For 12 crystals of space group P4/mmm, the table gives the mean nearest-neighbour distance and maximum atomic spin moment. These are calculated values, obtained with PBEsol in VASP. The mean atomic mass column is derived from the formula and is not a computed property.

```
crystal    mean atomic mass (u)  mean nearest-neighbour distance (Å)  max. spin moment of an atom (μB)
MnHg                        128                               2.8168                              3.70
Mn5Ni4Pt                     70                               2.5060                              3.59
BaCr2Sb2S                    86                               2.6524                              3.20
Fe5Ni2Pt3                    98                               2.5573                              2.78
ZrCrN2                       43                               2.1774                              2.67
Fe6CoNi5                     57                               2.4746                              2.56
Fe3Ni2                       57                               2.4431                              2.48
FeNiN                        43                               1.8750                              2.10
Mn6GaInN2                    54                               2.0400                              2.04
Co2NiCu                      60                               2.4317                              1.66
TaNb4VN6                     57                               2.1255                              0.75
Na5NiC2S                     26                               2.2719                              0.24
```

Of all entries, MnHg has the largest maximum atomic spin moment (3.70 μB) and Na5NiC2S has the smallest maximum atomic spin moment (0.24 μB). As a rough rule in this set, the larger the maximum atomic spin moment, the larger the mean nearest-neighbour distance, with some pairs breaking the pattern. There are exceptions, FeNiN among them. Its maximum atomic spin moment (2.10 μB) is larger than that of Na5NiC2S (0.24 μB), while its mean nearest-neighbour distance (1.8750 Å) is smaller than that of Na5NiC2S (2.2719 Å). The 3 crystals that contain manganese have a mean maximum atomic spin moment of 3.11 μB. The others average 2.05 μB.